For 7 crystals of space group I-42m that contain tellurium, the elastic constant C44, shear modulus and lattice parameter c were calculated at the r2SCAN level using GPAW. The results are collected in the following table. Note on the columns: the mean atomic mass is obtained from the formula, not from the calculations.

\begin{tabular}{lrrrr}
\hline
crystal & mean atomic mass (u) & C44 (GPa) & shear modulus (GPa) & c (Å) \\
\hline
AlCd2CuTe4 & 103 & 25.65 & 19.1 & 12.65 \\
Mg2AlCuTe4 & 81 & 23.19 & 18.1 & 12.57 \\
AlCd2AuTe4 & 120 & 22.83 & 17.0 & 12.68 \\
AlCd2AgTe4 & 109 & 21.81 & 15.8 & 12.58 \\
LiAlCd2Te4 & 96 & 20.99 & 14.5 & 12.41 \\
NaAlCd2Te4 & 98 & 16.23 & 10.9 & 12.11 \\
NbCu3Te4 & 99 & 14.12 & 13.0 & 11.92 \\
\hline
\end{tabular}

- In general, the higher the elastic constant C44, the higher the shear modulus, although the trend is not strict.
- The trend does not hold for every pair. NaAlCd2Te4 has the higher elastic constant C44 (16.23 GPa against 14.12 GPa), yet its shear modulus is lower than that of NbCu3Te4 (10.9 GPa against 13.0 GPa).
- The elastic constant C44 is highest for AlCd2CuTe4 and lowest for NbCu3Te4, at 25.65 GPa and 14.12 GPa respectively.
- The series AlCd2CuTe4 25.65 GPa, AlCd2AgTe4 21.81 GPa, AlCd2AuTe4 22.83 GPa varies only one element down a group of the periodic table. The elastic constant C44 does not move consistently in either direction.

Whether every crystal in the list can be made is not decided by such calculations. Some of them are purely hypothetical.